We calculated formation energy, volume per atom and density for 7 crystals that contain strontium. The runs used SevenNet-0 in SevenNet 0.13.0. Results are in the table. The mean atomic mass is not a calculated result. It follows from the formula.

<table>
<tr><th>crystal</th><th>structure</th><th>mean atomic mass (u)</th><th>formation energy (eV/atom)</th><th>volume per atom (Å³)</th><th>density (g/cm³)</th></tr>
<tr><td>SrSi2</td><td>I4_1/amd</td><td>47.93</td><td>−0.39</td><td>23.20</td><td>3.43</td></tr>
<tr><td>Sr3P4</td><td>Fdd2</td><td>55.25</td><td>−0.98</td><td>26.36</td><td>3.48</td></tr>
<tr><td>Sr2ZnPdO4</td><td>P4/mmm</td><td>51.38</td><td>−1.66</td><td>17.86</td><td>4.78</td></tr>
<tr><td>SrSnO3</td><td>R-3c</td><td>50.87</td><td>−2.26</td><td>13.78</td><td>6.13</td></tr>
<tr><td>BaSrZrPbO6</td><td>Pmm2</td><td>61.94</td><td>−2.47</td><td>15.66</td><td>6.57</td></tr>
<tr><td>BaSrHfNbO6</td><td>Pmmm</td><td>59.23</td><td>−3.07</td><td>14.26</td><td>6.90</td></tr>
<tr><td>Sr2TaAlO6</td><td>Fm-3m</td><td>47.92</td><td>−3.10</td><td>12.15</td><td>6.55</td></tr>
</table>

Sr3P4 has the largest volume per atom in the table, at 26.36 Å³. Sr2TaAlO6 has the smallest, at 12.15 Å³. Crystals with a larger volume per atom mostly have a higher formation energy as well. An exception: Sr3P4 has a larger volume per atom than SrSi2 (26.36 Å³, 23.20 Å³), but a lower formation energy (−0.98 eV/atom, −0.39 eV/atom).